## Calculated formation energy, mean nearest-neighbour distance, density of states near the Fermi level and density for crystals of space group P-6m2

We calculated formation energy, mean nearest-neighbour distance, density of states near the Fermi level and density for 9 crystals of space group P-6m2 with PBE+D3(BJ), using VASP. The table gives the results.

```
crystal    formation energy (eV/atom)  mean nearest-neighbour distance (Å)  DOS within 0.2 eV of the Fermi level (states/eV per atom)  density (g/cm³)
InCdAu2Sn                      -0.159                               2.8041                                                      0.364           10.737
VSbAs2I2                       -0.094                               2.8319                                                      0.615            5.953
SnTeSe                         -0.104                               2.9518                                                      0.580            6.589
TaSnS4                         -0.664                               2.5354                                                      0.468            5.835
YPTe2Se2                       -0.482                               2.8224                                                      0.431            5.641
NbSnS4                         -0.667                               2.5368                                                      0.552            4.701
NbBiTe4                        -0.151                               2.9697                                                      0.869            8.013
CdSiN2                          0.988                               1.9561                                                      0.493            4.862
VSnS4                          -0.515                               2.4840                                                      0.473            4.362
```

A larger mean nearest-neighbour distance generally goes with a higher density in this set. VSbAs2I2 departs from this. Its mean nearest-neighbour distance is larger than that of InCdAu2Sn (2.8319 Å against 2.8041 Å), yet its density is lower (5.953 g/cm³ against 10.737 g/cm³). The mean density is 4.966 g/cm³ for the 3 crystals that contain sulfur and 6.966 g/cm³ for the remainder. Along VSnS4 4.362 g/cm³, NbSnS4 4.701 g/cm³, TaSnS4 5.835 g/cm³, where only one element changes down its group, the density rises at each step.